## Crystals that contain copper: calculated effective electron mass and formation energy

I calculated effective electron mass and formation energy for 9 crystals that contain copper with PBE, using CP2K 2026.2. The results are collected in the table below. I did not calculate the mean atomic mass. It is taken from the formula of each crystal.

| crystal | structure | electron mass (mₑ) | formation energy (eV/atom) | mean atomic mass (u) |
|---|---|---|---|---|
| InCu7O4 | C2/m | 0.2 | -0.3849 | 52 |
| NaHfCuN2 | P-4m2 | 0.3 | -0.6806 | 59 |
| ScIn2Cu3O6 | C2/m | 0.5 | -1.4971 | 47 |
| AlInCu2O4 | C2/m | 0.5 | -1.5005 | 42 |
| Ta2CuAgO6 | R32 | 0.6 | -2.0437 | 63 |
| AlCuO2 | R-3m | 0.7 | -2.0459 | 31 |
| AlCuW2O8 | C2/c | 1.6 | -2.1145 | 49 |
| HfTiInCuO6 | R3 | 1.8 | -2.3169 | 50 |
| LiTa2CuO6 | R3 | 0.9 | -2.4262 | 53 |

As a rule, the formation energy is lower where the effective electron mass is larger, though not in every case. This does not hold for AlCuW2O8 and LiTa2CuO6. Although AlCuW2O8 has the larger effective electron mass (1.6 mₑ against 0.9 mₑ), its formation energy of -2.1145 eV/atom is higher than that of LiTa2CuO6, -2.4262 eV/atom. The largest value of formation energy in this set, -0.3849 eV/atom, is that of InCu7O4. The smallest, -2.4262 eV/atom, is that of LiTa2CuO6.